# Calculated work function, mean nearest-neighbour distance and density of states near the Fermi level of films with (100) faces

Below are work function, mean nearest-neighbour distance and density of states near the Fermi level of 9 films with (100) faces, all computed with LDA using the unnamed code.

| crystal | crystal structure | film | work function (eV) | mean nearest-neighbour distance (Å) | DOS within 0.2 eV of the Fermi level (states/eV per atom) |
|---|---|---|---|---|---|
| TiVO4(100) | Cmmm | 12.8 Å | 5.906 | 1.819 | 0.349 |
| Co3Pd2PtO6(100) | – | 13 Å, O at the surface | 5.716 | 1.844 | 0.448 |
| Co3Pd2PtSO5(100) | – | 13 Å, S at the surface | 5.517 | 1.903 | 0.381 |
| Ti3Ir3S2O10(100) | – | 10 Å, S at the surface | 6.397 | 1.983 | 0.608 |
| Ni3SiGe2(100) | – | 8 Å, Si at the surface | 4.977 | 2.281 | 0.524 |
| NiGe(100) | – | 8 Å, Ge at the surface | 4.882 | 2.322 | 0.549 |
| TiTaSi2(100) | – | 10 Å, Ti at the surface | 4.314 | 2.538 | 0.636 |
| TiW(100) | Cmmm | 4.7 Å | 3.917 | 2.578 | 1.075 |
| Ta5Nb2W7(100) | – | 11 Å, Nb at the surface | 4.224 | 2.676 | 1.108 |

The highest density of states near the Fermi level belongs to Ta5Nb2W7(100) (1.108 states/eV per atom), the lowest to TiVO4(100) (0.349 states/eV per atom). Crystals whose mean nearest-neighbour distance is larger tend to have a higher density of states near the Fermi level as well.

Compared with Co3Pd2PtO6(100), Co3Pd2PtSO5(100) has a larger mean nearest-neighbour distance (1.903 Å, 1.844 Å) and still a lower density of states near the Fermi level (0.381 states/eV per atom, 0.448 states/eV per atom). Averaged over the 4 crystals that contain oxygen, the density of states near the Fermi level is 0.447 states/eV per atom. For the rest it is 0.778 states/eV per atom.